### The density of states near the Fermi level, density and mean nearest-neighbour distance of crystals of space group P-62m

This table collects calculated values of density of states near the Fermi level, density and mean nearest-neighbour distance for 7 crystals of space group P-62m. The calculations used optB86b-vdW as implemented in VASP. Unlike the other columns, the mean atomic mass requires no calculation beyond the formula.

| crystal | DOS within 0.2 eV of the Fermi level (states/eV per atom) | density (g/cm³) | mean nearest-neighbour distance (Å) | mean atomic mass (u) |
|---|---|---|---|---|
| Sc2Si | 1.330 | 3.290 | 2.7944 | 39.33 |
| Zr2Si | 0.792 | 5.948 | 2.7766 | 70.18 |
| Ti3Co3Si2Pb | 0.773 | 7.530 | 2.3874 | 64.86 |
| Ti3Co3Si2Sn | 0.765 | 6.547 | 2.3937 | 55.03 |
| Ti3Co3Si2Ge | 0.760 | 6.330 | 2.4066 | 49.91 |
| Mo2Si | 0.617 | 8.342 | 2.5364 | 73.33 |
| Ti2Si | 0.602 | 4.400 | 2.5758 | 41.27 |

As a rule, a higher density goes with a smaller mean nearest-neighbour distance, though the rule need not hold for every pair. Mo2Si and Ti3Co3Si2Sn form an exception. The density of Mo2Si (8.342 g/cm³) is higher than that of Ti3Co3Si2Sn (6.547 g/cm³). Even so, the mean nearest-neighbour distance of Mo2Si (2.5364 Å) is larger than that of Ti3Co3Si2Sn (2.3937 Å). Of all crystals in the table, Sc2Si has the largest mean nearest-neighbour distance, at 2.7944 Å. The smallest mean nearest-neighbour distance belongs to Ti3Co3Si2Pb, at 2.3874 Å.